The lattice parameter a and density shown here were calculated for 7 crystals of space group Pmmn with the unnamed code at the LDA level. The mean atomic mass needs no calculation, since it follows from each formula.

\begin{tabular}{lrrr}
\hline
crystal & mean atomic mass (u) & a (Å) & density (g/cm³) \\
\hline
TiClO & 33.11 & 3.173 & 3.627 \\
Ta2O5 & 63.13 & 3.810 & 7.770 \\
NbVNi4 & 63.10 & 3.541 & 9.136 \\
VNi4Mo & 63.61 & 3.558 & 9.505 \\
Ni3Mo & 68.01 & 4.143 & 10.152 \\
HfVNi4 & 77.37 & 3.092 & 10.643 \\
TaVNi4 & 77.78 & 3.091 & 11.092 \\
\hline
\end{tabular}

Mean atomic mass and density mostly change together, with higher mean atomic masses going along with higher densities. Ta2O5 and NbVNi4 go against this. Ta2O5 has the higher mean atomic mass (63.13 u against 63.10 u), yet its density, 7.770 g/cm³, is lower than that of NbVNi4, 9.136 g/cm³.

Although the atoms of Ta2O5 are heavier than those of NbVNi4, Ta2O5 is less dense. The reason is its larger volume per atom, 13.5 Å³ compared with 11.5 Å³. Density is mean atomic mass divided by volume per atom, so the extra volume outweighs the extra mass. Averaged over the 4 crystals that contain vanadium, the density is 10.094 g/cm³. For the remaining crystals it is 7.183 g/cm³.